## The surface energy and mean nearest-neighbour distance of films with (010) faces as calculated

Below are 12 films with (010) faces with their surface energy and mean nearest-neighbour distance. All values are calculated, with SevenNet-l3i5 in SevenNet 0.13.0.

```
crystal         crystal structure    film  surface energy (J/m²)  mean nearest-neighbour distance (Å)
NbV(010)                     Cmmm  13.9 Å                   1.71                                2.636
Zr2SiGe(010)               P2_1/m   5.8 Å                   1.54                                2.635
Al2CuAg2(010)                Immm   5.9 Å                   1.11                                2.629
Al6FeMo(010)                 C2/m   5.5 Å                   1.47                                2.585
FeSb2(010)                   Pnnm   6.4 Å                   0.75                                2.556
La2S2O(010)                  Pnma   6.1 Å                   0.81                                2.516
Ta2AsP(010)                  Imm2   3.4 Å                   1.56                                2.444
CoNiSiGe(010)              P2_1/m   9.7 Å                   1.44                                2.272
Y2ScInN4(010)                C2/m   6.7 Å                   1.76                                2.153
ZrHfN2(010)                  C2/m   4.8 Å                   2.18                                2.140
Ga2O3(010)                   Pbcn   5.0 Å                   1.25                                1.896
NaLiAl2O4(010)               C2/m   5.7 Å                   1.33                                1.875
```

- No crystal here has a surface energy above that of ZrHfN2(010) (2.18 J/m²) or below that of FeSb2(010) (0.75 J/m²).
- There is no clear tendency linking the mean nearest-neighbour distance with the surface energy among these crystals.
- Separating out the 3 crystals that contain oxygen gives a mean surface energy of 1.13 J/m² for them and 1.50 J/m² for the rest.